**Computed density and volume per atom for crystals of the CsCl type**

Values for density and volume per atom of 10 crystals of the CsCl type come from BLYP+D4 calculations run in VASP 6.6.1. Mean atomic masses are from the formulas, not from the runs.

```
crystal  density (g/cm³)  mean atomic mass (u)  volume per atom (Å³)
AlFe                5.99                 41.41                  11.5
AlNi                6.12                 42.84                  11.6
MgB                 2.50                 17.56                  11.7
TiCo                6.77                 53.40                  13.1
AlRu                7.99                 64.03                  13.3
CuPd               10.39                 84.98                  13.6
InPd               10.16                110.62                  18.1
BiS                 8.59                120.52                  23.3
PbSe                8.78                143.09                  27.1
TlBr                6.64                142.14                  35.5
```

- A larger volume per atom usually goes with a higher mean atomic mass.
- MgB and AlFe go against this: MgB has the larger volume per atom (11.7 Å³ vs 11.5 Å³), yet its mean atomic mass is lower (17.56 u vs 41.41 u).
- TlBr tops the table in volume per atom with 35.5 Å³, while AlFe sits at the bottom with 11.5 Å³.
- Mean volume per atom: 12.1 Å³ for the 3 crystals that contain aluminium, 20.3 Å³ for the others.